The table below lists the volume per atom, density and formation energy of 8 crystals of three elements, calculated with PBE in GPAW. Unlike the other columns, the mean atomic mass comes from the formula alone and not from the calculations.

```
crystal   structure  volume per atom (Å³)  mean atomic mass (u)  density (g/cm³)  formation energy (eV/atom)
Mg14SiBi       Amm2                22.679                    36             2.64                        0.02
GeSn6C5          Cm                18.234                    70             6.41                        0.76
ZrHfH2         Pmm2                12.783                    68             8.82                       −0.41
Ga2BiSb       I-42d                31.591                   118             6.18                       −0.09
Si2SnC5          Cm                10.945                    29             4.46                        0.61
LuYO3      P6_3/mmc                14.916                    62             6.94                       −3.48
Ru4SiGe3         R3                14.283                    81             9.45                       −0.34
InAuSn         P3m1                24.870                   144             9.58                       −0.12
```

Sorting the table by density shows the mean atomic mass changing in the same direction in most cases, if not in all. Compare ZrHfH2 with Ga2BiSb. The former has the higher density, 8.82 g/cm³ against 6.18 g/cm³, but its mean atomic mass is lower, 68 u against 118 u. Although the atoms of Ga2BiSb are heavier, it is the less dense of the two because they take up more room, with a volume per atom of 31.591 Å³ against 12.783 Å³ for ZrHfH2. At 9.58 g/cm³, the density of InAuSn is the highest listed, whereas that of Mg14SiBi, at 2.64 g/cm³, is the lowest.